Computed formation energy, mean nearest-neighbour distance, density and band gap for a set of crystals that contain magnesium

What follows is a table of 9 crystals that contain magnesium together with their formation energy, mean nearest-neighbour distance, density and band gap, each value calculated with PBEsol in VASP 6.6.1.

<table>
<tr><th>crystal</th><th>formation energy (eV/atom)</th><th>mean nearest-neighbour distance (Å)</th><th>density (g/cm³)</th><th>band gap (eV)</th></tr>
<tr><td>Mg2Tl3As3 (P4mm)</td><td>-0.03</td><td>2.90</td><td>8.0</td><td>0.00</td></tr>
<tr><td>Mg3Pb3SeS5 (P3m1)</td><td>-0.94</td><td>2.74</td><td>5.9</td><td>0.47</td></tr>
<tr><td>MgSnTe2 (R-3m)</td><td>-0.53</td><td>3.02</td><td>5.8</td><td>0.00</td></tr>
<tr><td>MgSb2 (P2_1/m)</td><td>-0.10</td><td>2.93</td><td>5.7</td><td>0.00</td></tr>
<tr><td>MgSn2O3 (P2_1/m)</td><td>-1.69</td><td>2.09</td><td>4.9</td><td>0.97</td></tr>
<tr><td>Mg2GeSnP4 (I-4)</td><td>-0.29</td><td>2.41</td><td>3.2</td><td>1.48</td></tr>
<tr><td>Li4Mg2SiSn (Cmm2)</td><td>-0.32</td><td>2.71</td><td>2.7</td><td>0.00</td></tr>
<tr><td>Mg4H3F5 (Imm2)</td><td>-2.29</td><td>1.96</td><td>2.5</td><td>4.97</td></tr>
<tr><td>Na2Mg2CO (R3m)</td><td>-0.21</td><td>2.33</td><td>2.2</td><td>0.00</td></tr>
</table>

As a broad tendency, the crystals with a higher formation energy are the ones with a smaller band gap, though not in every case. A counterexample appears with Mg2GeSnP4 and Mg3Pb3SeS5: with -0.29 eV/atom against -0.94 eV/atom, Mg2GeSnP4 has the higher formation energy, and still its band gap is larger, at 1.48 eV compared with 0.47 eV. Looking at the formation energy column, Mg2Tl3As3 stands at the top with -0.03 eV/atom, whereas Mg4H3F5, at -2.29 eV/atom, has the lowest formation energy of the table.